**Results for lithium vacancies: density of states near the Fermi level and defect formation energy**

We calculated the density of states near the Fermi level and defect formation energy of 21 lithium vacancies with PBEsol, using VASP. The results are collected in the table.

```
crystal,crystal structure,defect,DOS within 0.4 eV of the Fermi level (states/eV per atom),defect formation energy (eV)
LiPd,WC type,"Li vacancy, cell of 35 atoms",0.3,1.194
LiAl2Ir,Heusler,"Li vacancy, cell of 31 atoms",0.4,0.704
LiTi2O4,spinel,"Li vacancy, cell of 27 atoms",0.3,2.391
CaLi2,cubic Laves,"Li vacancy, cell of 23 atoms",0.8,0.677
LiHg2Bi,Heusler,"Li vacancy, cell of 31 atoms",0.3,1.121
LiAgIr2O6,R3,"Li vacancy, cell of 39 atoms",0.7,3.658
LiFeP,P4/nmm,"Li vacancy, cell of 23 atoms",0.7,1.730
Li11Mg,P-6m2,"Li vacancy (site 2 of 6), cell of 47 atoms",0.5,0.508
LiPd2Ge,Heusler,"Li vacancy, cell of 31 atoms",0.5,1.307
Li4MgHg2Ge,R3m,"Li vacancy (next to 3 Ge, 4 Hg, 4 Li and 3 Mg), cell of 31 atoms",0.3,1.024
Li,R-3m,"Li vacancy, +2% biaxial strain in the (111) plane, cell of 35 atoms",0.5,0.641
Li2AlAg,F-43m,"Li vacancy (next to 4 Ag and 4 Li), cell of 31 atoms",0.3,1.358
LiMnAs,P4/nmm,"Li vacancy, cell of 23 atoms",0.3,1.342
LiIn2Ru,Heusler,"Li vacancy, cell of 31 atoms",0.5,0.757
LiInO,P4/mmm,"Li vacancy, cell of 23 atoms",0.2,3.100
Li2Si,R-3m,"Li vacancy (11-fold site), cell of 23 atoms",0.2,0.885
Li2CdGe2Sn,R3m,"Li vacancy (10-fold site), cell of 23 atoms",0.2,1.148
LiHg,R-3m,"Li vacancy, cell of 31 atoms",0.3,0.933
LiAg3,P6_3/mmc,"Li vacancy, cell of 23 atoms",0.3,0.976
Li4SO3,P3m1,"Li vacancy (site 4 of 4), cell of 31 atoms",0.1,1.213
Li3Au,Fm-3m,"Li vacancy (next to 4 Au and 4 Li), cell of 31 atoms",0.3,0.084
```

No crystal in the table exceeds the defect formation energy of the Li vacancy in LiAgIr2O6, which is 3.658 eV, and none falls below that of the Li vacancy in Li3Au, which is 0.084 eV. Sorting the crystals by density of states near the Fermi level does not bring the defect formation energy into any recognisable order. Averaged over the 4 crystals that contain oxygen, the defect formation energy is 2.591 eV. The remaining crystals give a mean of 0.964 eV.

We treat the defects as neutral, and the energies given are for exchange of atoms with the pure elements.